Films with (001) faces compared by electron affinity, surface energy and minimum direct gap

We calculated the electron affinity, surface energy and minimum direct gap of 11 films with (001) faces with r2SCAN. The calculations used VASP 6.6.1. The table gives the results.

```
crystal        crystal structure    film  electron affinity (eV)  surface energy (J/m²)  minimum direct gap (eV)
RuTe2(001)                  Pa-3   6.4 Å                     4.4                    0.9                      0.6
TiO2(001)                 rutile   4.4 Å                     3.9                    2.3                      1.8
Ta2ZnO6(001)            P4_2/mnm   4.6 Å                     7.0                    2.9                      1.2
ZrTiO4(001)                 C2/m  14.4 Å                     3.4                    1.4                      3.2
PbF2(001)               P4_12_12  12.1 Å                     2.0                    0.4                      4.8
AgPbAsS3(001)             P2_1/c   7.2 Å                     3.7                    0.3                      1.6
CdO(001)               rock salt  14.1 Å                     4.8                    0.8                      1.5
PbS(001)               rock salt  14.8 Å                     3.4                    0.3                      1.1
KHgS(001)                   C2/m   7.1 Å                     1.8                    0.2                      1.6
Cu2S(001)               P4_32_12   5.2 Å                     3.3                    0.5                      1.9
LiH(001)               rock salt   4.0 Å                     1.5                    0.4                      4.4
```

The highest surface energy in the table belongs to Ta2ZnO6(001) (2.9 J/m²). The lowest surface energy belongs to KHgS(001) (0.2 J/m²). In most cases, a higher surface energy goes with a larger electron affinity. Cu2S(001) and AgPbAsS3(001) go against this trend. The surface energy of Cu2S(001) is higher (0.5 J/m² against 0.3 J/m²). Yet its electron affinity is smaller: 3.3 eV against 3.7 eV. TiO2(001) and CdO(001) form another counterexample. The surface energy of TiO2(001) is higher (2.3 J/m² against 0.8 J/m²), while its electron affinity is smaller (3.9 eV against 4.8 eV). On average, the surface energy is 1.8 J/m² for the 4 crystals that contain oxygen. For the rest, it is 0.4 J/m².